# Results for point defects in crystals that contain oxygen: substitution energy and maximum gap near the Fermi level

Below are substitution energy and maximum gap near the Fermi level for 9 point defects in crystals that contain oxygen, as obtained from calculations with r2SCAN in VASP.

| crystal | crystal structure | defect | substitution energy (eV) | max. gap near the Fermi level (eV) |
|---|---|---|---|---|
| In2O3 | R-3c | Sn-doped, cell of 40 atoms | 0.675 | 1.6 |
| Zn2GeSnO6 | R3 | Al-doped, cell of 40 atoms | -2.598 | 1.9 |
| NaHO | P2_1/m | Mg-doped, cell of 24 atoms | -0.360 | 2.4 |
| ZnWO4 | P2/c | Se-doped, cell of 24 atoms | 4.247 | 2.7 |
| MgGa2O4 | Imma | Sn-doped, cell of 56 atoms | 2.778 | 2.9 |
| GaBO3 | R-3c | Sn-doped, cell of 40 atoms | 3.033 | 3.2 |
| LiNbO3 | R3c | H-doped, cell of 70 atoms | 2.591 | 3.9 |
| ZrSiO4 | I4_1/a | B-doped, cell of 60 atoms | 4.590 | 4.3 |
| SrSiO3 | C2/c | S-doped, cell of 30 atoms | 3.318 | 4.7 |

Of all entries, S-doped SrSiO3 shows the largest maximum gap near the Fermi level (4.7 eV) and Sn-doped In2O3 the smallest (1.6 eV). Crystals with a larger maximum gap near the Fermi level tend to have a higher substitution energy as well. The tendency does not hold for H-doped LiNbO3 compared with Se-doped ZnWO4. With maximum gap near the Fermi level values of 3.9 eV and 2.7 eV, their substitution energies are 2.591 eV and 4.247 eV, so the substitution energy of H-doped LiNbO3 is lower. Defect energies are for neutral defects, with atoms exchanged against the pure elements.